### Results for crystals of space group Pmmn: volumes per atom

Calculations with PBEsol in SIESTA 5.4.2 have given us the volumes per atom of 15 crystals of space group Pmmn, which are set out in the table below. We list the mean atomic mass only for reference, since it follows from the chemical formula and not from the calculations.

| crystal | volume per atom (Å³) | mean atomic mass (u) |
|---|---|---|
| ScTa | 19.69 | 113.0 |
| AlNi | 11.96 | 42.8 |
| LiMnO2 | 9.02 | 23.5 |
| NiSi | 11.26 | 43.4 |
| TiTa | 17.26 | 114.4 |
| Cu3Sn | 14.03 | 77.3 |
| AuPd3Pt | 15.04 | 142.3 |
| Ni3Sb | 12.59 | 74.5 |
| ZrTiGe2 | 17.35 | 71.1 |
| NbNi3 | 11.92 | 67.2 |
| ZrTiC2 | 11.30 | 40.8 |
| ZrTiSi2 | 16.27 | 48.8 |
| CdSnSbBr | 27.60 | 108.2 |
| ZrHfN2 | 11.66 | 74.4 |
| AlSb | 23.23 | 74.4 |

Among these crystals, CdSnSbBr has the largest volume per atom, at 27.60 Å³, while LiMnO2 has the smallest, at 9.02 Å³. There is a general tendency for the volume per atom to be larger where the mean atomic mass is higher, even if not every crystal follows it. Against this trend, AuPd3Pt combines a higher mean atomic mass than AlSb (142.3 u versus 74.4 u) with a volume per atom that is smaller (15.04 Å³ versus 23.23 Å³). Taking the mean volume per atom separately, we obtain 21.14 Å³ for the 3 crystals that contain antimony and 13.90 Å³ for all others.